### Single layers and their calculated effective electron mass and band gap

The following table summarises the effective electron mass and band gap obtained so far for 11 single layers. Every value comes from a calculation with r2SCAN, run in VASP. The geometries entering these calculations come from an earlier relaxation with LDA.

| crystal | electron mass (mₑ) | band gap (eV) |
|---|---|---|
| Bi2TeSeS | 0.1 | 1.264 |
| Sb2Se3 | 0.1 | 1.033 |
| Sb2S3 | 0.2 | 1.406 |
| In4TeSe2S | 0.2 | 2.024 |
| Ga4TeSe2S | 0.3 | 2.047 |
| ScBiTeSeS | 0.4 | 0.832 |
| Al4TeSe2S | 0.4 | 1.919 |
| Cd2SeS | 0.4 | 0.840 |
| ZrHfBr2N2 | 0.6 | 2.144 |
| MnSnP2SeS5 | 1.2 | 1.390 |
| MnSnP2S6 | 1.5 | 1.479 |

Knowing the effective electron mass of a crystal in this table tells us little about its band gap. The largest band gap in the table belongs to ZrHfBr2N2 (2.144 eV), and the smallest to ScBiTeSeS (0.832 eV).